Table of minimum optical phonon frequency, effective electron mass and lattice parameter b for crystals of space group P2/c that contain oxygen

Calculations with PBEsol in the unnamed code gave minimum optical phonon frequency, effective electron mass and lattice parameter b for 9 crystals of space group P2/c that contain oxygen, as tabulated below.

```json
[
  {"crystal": "YNbO4", "min. optical phonon at Γ (cm⁻¹)": 142.7, "electron mass (mₑ)": 1.8, "b (Å)": 5.3956},
  {"crystal": "NbGaO4", "min. optical phonon at Γ (cm⁻¹)": 134.8, "electron mass (mₑ)": 1.0, "b (Å)": 5.5717},
  {"crystal": "YTaO4", "min. optical phonon at Γ (cm⁻¹)": 118.7, "electron mass (mₑ)": 1.6, "b (Å)": 5.4188},
  {"crystal": "TaGaO4", "min. optical phonon at Γ (cm⁻¹)": 113.3, "electron mass (mₑ)": 0.9, "b (Å)": 5.5752},
  {"crystal": "ZrTiO4", "min. optical phonon at Γ (cm⁻¹)": 107.2, "electron mass (mₑ)": 0.7, "b (Å)": 5.4902},
  {"crystal": "LaTaO4", "min. optical phonon at Γ (cm⁻¹)": 102.8, "electron mass (mₑ)": 1.6, "b (Å)": 5.6714},
  {"crystal": "MgWO4", "min. optical phonon at Γ (cm⁻¹)": 97.1, "electron mass (mₑ)": 2.2, "b (Å)": 5.6832},
  {"crystal": "NbTlO4", "min. optical phonon at Γ (cm⁻¹)": 81.8, "electron mass (mₑ)": 0.9, "b (Å)": 5.9044},
  {"crystal": "NbBiO4", "min. optical phonon at Γ (cm⁻¹)": 66.3, "electron mass (mₑ)": 1.1, "b (Å)": 5.5933}
]
```

NbTlO4 has the largest lattice parameter b, 5.9044 Å, and YNbO4 the smallest, 5.3956 Å. Crystals with a higher minimum optical phonon frequency mostly have a smaller lattice parameter b. Compare MgWO4 and NbBiO4: MgWO4 has the higher minimum optical phonon frequency (97.1 cm⁻¹, 66.3 cm⁻¹), yet its lattice parameter b of 5.6832 Å is larger than that of NbBiO4, 5.5933 Å.